For 7 gallium-doped crystals, the table gives the substitution energy, distance to the site's neighbours and density of states near the Fermi level as calculated with rev-vdW-DF2 in CP2K.

```
crystal    crystal structure                                                                defect  substitution energy (eV)  mean distance to neighbours (Å)  DOS within 0.4 eV of the Fermi level (states/eV per atom)
La4Pb3                 I-43d                                            Ga-doped, cell of 28 atoms                     0.559                           3.3630                                                       0.79
TaWTe4                 P-6m2                                            Ga-doped, cell of 24 atoms                     1.383                           2.8629                                                       0.67
TiTe2              CdI2 type                                            Ga-doped, cell of 27 atoms                     2.311                           2.8591                                                       0.54
HfSnTe2S2               P3m1  Ga-doped, −0.5% biaxial strain in the (0001) plane, cell of 24 atoms                    -0.671                           2.6923                                                       0.31
PtSeS                  P-3m1                                            Ga-doped, cell of 24 atoms                    -0.266                           2.5506                                                       0.22
SiGe2Sn                  R3m                                            Ga-doped, cell of 28 atoms                    -0.264                           2.4683                                                       0.13
Si3C                   P-4m2   Ga-doped, +1.2% biaxial strain in the (001) plane, cell of 32 atoms                     0.742                           2.3330                                                       0.16
```

A higher density of states near the Fermi level mostly goes with a larger distance to the site's neighbours. Compared with Ga-doped SiGe2Sn, Ga-doped Si3C has the higher density of states near the Fermi level (0.16 states/eV per atom against 0.13 states/eV per atom), yet its distance to the site's neighbours is smaller, at 2.3330 Å against 2.4683 Å. The distance to the site's neighbours ranges from 2.3330 Å for Ga-doped Si3C to 3.3630 Å for Ga-doped La4Pb3. Defect energies are for neutral defects, with atoms exchanged with the pure elements.